Listed here are the Young's modulus and bulk modulus of 13 crystals of space group P-3m1, as obtained from MACE-MPA-0 calculations run in MACE.

```
crystal     Young's modulus (GPa)  bulk modulus (GPa)
Sn3SeS2                        54                53.2
LaLuAl2O6                     159               150.9
BaSr2Nb3O9                    192               165.3
ScGaCu2O4                     122               130.7
AlGaAg2O4                     163               147.7
In2AuSb3                       31                43.2
Zr2GeO6                       201               218.1
Sc2InN3                       269               175.2
Cr2Mo2CN3                     448               388.0
LuYAl2O6                      218               171.9
TiVMo6N8                      450               379.1
ScIn2N3                       237               162.7
Co2RuSi6                       97               173.2
```

Crystals with a higher Young's modulus mostly have a higher bulk modulus as well. One exception is AlGaAg2O4. Its Young's modulus is higher than that of Co2RuSi6 (163 GPa against 97 GPa), and still its bulk modulus, at 147.7 GPa, is lower than that of Co2RuSi6, at 173.2 GPa. Another such case is ScIn2N3 compared with Zr2GeO6. The Young's modulus of ScIn2N3, 237 GPa, is higher than the 201 GPa found for Zr2GeO6, yet the bulk modulus of ScIn2N3 (162.7 GPa) is lower than that of Zr2GeO6 (218.1 GPa). The highest Young's modulus in the table belongs to TiVMo6N8, at 450 GPa. The lowest belongs to In2AuSb3, at 31 GPa. The 4 crystals that contain nitrogen have a mean Young's modulus of 351 GPa. For the others, the mean is 137 GPa.